**Table of distance to the site's neighbours and change in volume per atom for point defects in crystals that contain nitrogen**

The distance to the site's neighbours and change in volume per atom of 12 point defects in crystals that contain nitrogen follow. They were calculated with MACE, using MACE-MPA-0.

```
crystal     crystal structure                                           defect  mean distance to neighbours (Å)  change in volume (%)
ScAlN2                     Cm                                         8.33% Sr                           2.4424                 1.964
Li2PNO6                   R32                                         12.5% Pt                           2.4256                 4.933
Sc3Ga2InN6                 Cm                       Pb-doped, cell of 48 atoms                           2.3989                 1.271
ZrHfN2                 P4/mmm  12.5% Pb, +1% biaxial strain in the (001) plane                           2.3546                 1.060
TaNb4N5                  Amm2                                            10% F                           2.3222                 1.771
ScAl3N4                    Cm                       Ca-doped, cell of 32 atoms                           2.1979                 1.430
GaN               zinc blende                       In-doped, cell of 32 atoms                           2.1336                 1.919
Ga2CuSiN4               P-6m2                        B-doped, cell of 32 atoms                           2.0277                -0.191
Al3GaIn2N6               P3m1                        C-doped, cell of 36 atoms                           1.9862                 0.603
Al2InN3                Cmc2_1                       Ge-doped, cell of 36 atoms                           1.9540                -0.859
GaAlN2                 Pmc2_1                       Ge-doped, cell of 32 atoms                           1.9063                 0.367
AgCSN                    Pnnm                                         12.5% Se                           1.8229                 1.145
```

The distance to the site's neighbours and the change in volume per atom tend to rise together. A larger distance to the site's neighbours usually comes with a larger change in volume per atom. Compare B-doped Ga2CuSiN4 and AgCSN with 12.5% Se. The distance to the site's neighbours of B-doped Ga2CuSiN4 is larger: 2.0277 Å against 1.8229 Å. But its change in volume per atom is smaller: -0.191 % against 1.145 %.